Calculations with PET-OMAD-S in UPET 0.3.1 gave the longitudinal speed of sound, Debye temperature and formation energy of 8 crystals that contain selenium shown in the table.

\begin{tabular}{lrrr}
\hline
crystal & longitudinal speed of sound (km/s) & elastic Debye temperature (K) & formation energy (eV/atom) \\
\hline
Li2Ga2SeS3 (Cm) & 4.354 & 275.0 & -0.8647 \\
CsKMgSe2 (P-4m2) & 3.358 & 174.0 & -0.8572 \\
AlAgSe2 (I-42d) & 3.922 & 193.1 & -0.5682 \\
Cd6Sn2TeSe7 (Pm) & 3.677 & 222.9 & -0.4376 \\
ZnCd6Te6Se (Cm) & 3.277 & 168.1 & -0.4027 \\
Ge3TeSe2 (P2/m) & 4.090 & 262.8 & -0.1705 \\
RhSb2Se8 (P-1) & 3.387 & 208.0 & -0.1538 \\
AgTeSe2 (I4/mmm) & 3.558 & 196.6 & -0.0190 \\
\hline
\end{tabular}

The largest value of Debye temperature belongs to Li2Ga2SeS3 (275.0 K), the smallest to ZnCd6Te6Se (168.1 K). A higher Debye temperature mostly goes with a higher longitudinal speed of sound. The tendency does not hold for RhSb2Se8 compared with AlAgSe2. Although RhSb2Se8 has the higher Debye temperature (208.0 K, against 193.1 K for AlAgSe2), its longitudinal speed of sound of 3.387 km/s is lower than the 3.922 km/s of AlAgSe2.